Computed values of substitution energy, distance to the site's neighbours and change in volume per atom for point defects in crystals that contain oxygen

For 6 point defects in crystals that contain oxygen, the substitution energy, distance to the site's neighbours and change in volume per atom were calculated with r2SCAN+rVV10, using the unnamed code, and the results are collected in the following table.

| crystal | crystal structure | defect | substitution energy (eV) | mean distance to neighbours (Å) | change in volume (%) |
|---|---|---|---|---|---|
| ZnO | wurtzite | P-doped, cell of 48 atoms | 2.64 | 2.009 | 0.926 |
| MgGa2O4 | Imma | Sn-doped, cell of 56 atoms | 2.78 | 2.030 | 2.023 |
| CaV2O5 | Pmmn | S-doped, cell of 32 atoms | 3.17 | 2.069 | 3.622 |
| Zn2GaNO2 | Cmc2_1 | Pb-doped, cell of 36 atoms | 3.94 | 2.212 | 3.168 |
| ZnAlNO | Pmc2_1 | Cl-doped, cell of 32 atoms | 5.35 | 2.312 | 5.032 |
| PbTiO3 | P4mm | Sr-doped, cell of 40 atoms | 6.17 | 2.364 | 8.757 |

Without a single exception, each crystal occupies the same rank in substitution energy as in distance to the site's neighbours. The largest distance to the site's neighbours in the table is found for Sr-doped PbTiO3, at 2.364 Å, and the smallest distance to the site's neighbours for P-doped ZnO, at 2.009 Å. The defects considered carry no charge, and the atoms added or removed are exchanged with the pure elements.